## Point defects in crystals that contain titanium: substitution energy and distance to the site's neighbours

Below are the substitution energy and distance to the site's neighbours of 7 point defects in crystals that contain titanium. Each value was computed with SevenNet-l3i5 in SevenNet 0.13.0.

| crystal | crystal structure | defect | substitution energy (eV) | mean distance to neighbours (Å) |
|---|---|---|---|---|
| ZrTiPb2O6 | P4mm | N-doped, cell of 40 atoms | 4.5 | 2.04 |
| Sr2ZrTiO6 | I4/m | Nb-doped, cell of 40 atoms | 2.0 | 2.03 |
| TiO2 | P3_121 | Nb-doped, cell of 27 atoms | 1.3 | 1.87 |
| HfTi7Si8 | Pm | Nb-doped, cell of 32 atoms | 0.4 | 2.66 |
| Ti8N5 | P-4m2 | F-doped, cell of 26 atoms | 0.3 | 2.21 |
| Ti2CuAg | P4mm | Sc-doped, cell of 32 atoms | 0.1 | 2.96 |
| TiSi2 | Fddd | Nb-doped, cell of 36 atoms | 0.1 | 2.70 |

- Sc-doped Ti2CuAg has the largest distance to the site's neighbours in the table (2.96 Å). The smallest distance to the site's neighbours is found for Nb-doped TiO2 (1.87 Å).
- With some exceptions, the crystals with larger distances to the site's neighbours are those with lower substitution energies.
- The tendency does not hold for N-doped ZrTiPb2O6 and Nb-doped TiO2. The distance to the site's neighbours of N-doped ZrTiPb2O6, 2.04 Å, is larger than that of Nb-doped TiO2, 1.87 Å, but its substitution energy, 4.5 eV, is higher than the 1.3 eV of Nb-doped TiO2.
- Similar distances to the site's neighbours do not imply similar substitution energies. N-doped ZrTiPb2O6 has a distance to the site's neighbours of 2.04 Å and Nb-doped Sr2ZrTiO6 one of 2.03 Å, yet their substitution energies are 4.5 eV and 2.0 eV.
- Among the 3 crystals that contain oxygen, the distance to the site's neighbours averages 1.98 Å, and among the others it averages 2.63 Å.